**Computed minimum direct gap, Debye temperature and density for crystals that contain arsenic**

Using CP2K with PBE+D4, I obtained the minimum direct gap, Debye temperature and density of 10 crystals that contain arsenic, listed in the table below.

```
crystal             minimum direct gap (eV)  elastic Debye temperature (K)  density (g/cm³)
Al3AsP2 (I-4m2)                         1.9                          481.5              2.9
Al3AsP2 (Imm2)                          1.6                          481.9              2.9
Al2AsP (R3m)                            2.2                          454.5              3.1
Al3SbAsP (Cm)                           0.9                          379.7              3.6
Al3SbAs2 (I-4m2)                        1.2                          346.3              3.9
Al2SbAs (P3m1)                          0.3                          324.2              4.0
Al3InSb2As2 (Amm2)                      0.4                          289.4              4.5
In3AsP2 (I-4m2)                         0.2                          268.6              5.0
In3AsP2 (Imm2)                          0.2                          268.7              5.0
AlBBiAs (P3m1)                          0.3                          331.9              6.1
```

In general, the Debye temperature is higher where the minimum direct gap is larger, though not in every case. For Al2AsP and Al3AsP2 (Imm2), the trend is reversed: Al2AsP has the larger minimum direct gap of the two (2.2 eV and 1.6 eV), but the Debye temperature of Al2AsP (454.5 K) is lower than that of Al3AsP2 (Imm2) (481.9 K).